For 7 crystals of space group C2 I give here the refractive index, band gap and static permittivity. The values come from my own calculations with PBEsol, run in the unnamed code.

| crystal | long-wavelength refractive index | band gap (eV) | static relative permittivity |
|---|---|---|---|
| Ge3SnO8 | 1.78 | 2.8 | 6 |
| Al4GaInAs2P4 | 3.11 | 1.3 | 12 |
| Al3Ga2As5 | 3.31 | 1.3 | 13 |
| MgZn3Se2S2 | 2.47 | 1.9 | 9 |
| Mg3ZnTe2Se2 | 2.43 | 1.9 | 9 |
| Ge2SeS3 | 2.56 | 2.0 | 10 |
| MgGa2Te2Se2 | 2.86 | 1.5 | 11 |

A higher static permittivity mostly goes with a smaller band gap in this table. Compare Ge2SeS3 and MgZn3Se2S2. Although the static permittivity of Ge2SeS3 (10) is higher than that of MgZn3Se2S2 (9), the band gap of Ge2SeS3 (2.0 eV) is larger than that of MgZn3Se2S2 (1.9 eV). Calculations of this kind do not show whether all of these crystals can be made, and some of them exist only on paper.